**Crystals of space group R3m: band gaps**

For this report, the band gaps of 10 crystals of space group R3m were calculated with PBE+rVV10L using VASP, and the results are collected in the following table. These calculations start from crystal structures which had been relaxed with PBE+D3(BJ) beforehand. While the other values come from the calculations, the mean atomic mass is fixed by the formula of each crystal.

| crystal | band gap (eV) | mean atomic mass (u) |
|---|---|---|
| Al2SeS | 1.22 | 41.2 |
| ZrCl2 | 0.82 | 54.0 |
| Ga2SeS | 1.08 | 62.6 |
| HgSiSeC | 0.00 | 79.9 |
| YAgI2F2 | 0.87 | 81.4 |
| In2SeS | 0.46 | 85.2 |
| WSeS | 0.82 | 98.3 |
| MoTeSe | 0.54 | 100.8 |
| InTe | 0.21 | 121.2 |
| Pt2PBr | 0.00 | 125.3 |

The series Al2SeS 1.22 eV, Ga2SeS 1.08 eV, In2SeS 0.46 eV shows a steady fall in band gap as one element is replaced by the next one down its group. Crystals with a larger band gap tend to have a lower mean atomic mass, although this is a general tendency and not a strict rule.

When MoTeSe and HgSiSeC are compared, the tendency is reversed: MoTeSe has the larger band gap, 0.54 eV against 0.00 eV, yet its mean atomic mass is higher, 100.8 u against 79.9 u. If the table is split into the 4 crystals that contain sulfur and the others, the mean band gap is 0.90 eV for the first group and 0.41 eV for the second.